This table holds density and volume per atom for 14 crystals of space group I4_1md. The calculations used PBE as implemented in the unnamed plane-wave code. Mean atomic masses come from the formulas, not from the calculations.

| crystal | mean atomic mass (u) | density (g/cm³) | volume per atom (Å³) |
|---|---|---|---|
| PbSe | 143.1 | 7.9 | 30.23 |
| PbS | 119.6 | 7.3 | 27.23 |
| TaN | 97.5 | 14.8 | 10.93 |
| NbAs | 83.9 | 7.9 | 17.72 |
| WSi2 | 80.0 | 8.1 | 16.50 |
| NbP | 61.9 | 6.4 | 16.00 |
| Na2Sb | 55.9 | 2.6 | 35.84 |
| RbSi2 | 47.2 | 3.3 | 23.87 |
| BAs | 42.9 | 4.1 | 17.24 |
| ZnO | 40.7 | 4.4 | 15.48 |
| ZrB2 | 37.6 | 5.9 | 10.58 |
| NaCl | 29.2 | 2.1 | 23.38 |
| BeS | 20.5 | 1.8 | 18.75 |
| BN | 12.4 | 2.8 | 7.43 |

TaN has the highest density, at 14.8 g/cm³. BeS has the lowest density, at 1.8 g/cm³. Crystals with a higher density mostly have a higher mean atomic mass as well.

ZrB2 and Na2Sb break the trend. With 5.9 g/cm³, the density of ZrB2 is higher than the 2.6 g/cm³ of Na2Sb. The mean atomic mass of ZrB2 is lower, though: 37.6 u against 55.9 u. Na2Sb has heavier atoms but is less dense than ZrB2. The reason is that its atoms take up more room: 35.84 Å³ per atom against 10.58 Å³. Density is mean atomic mass over volume per atom. The same holds for WSi2 and PbS. WSi2 has a higher density than PbS (8.1 g/cm³ and 7.3 g/cm³). Its mean atomic mass, however, is lower (80.0 u and 119.6 u). PbS is less dense than WSi2 even with heavier atoms. Each atom takes up 27.23 Å³, against 16.50 Å³ in WSi2. Density is the mean atomic mass over the volume per atom, so the extra room decides it.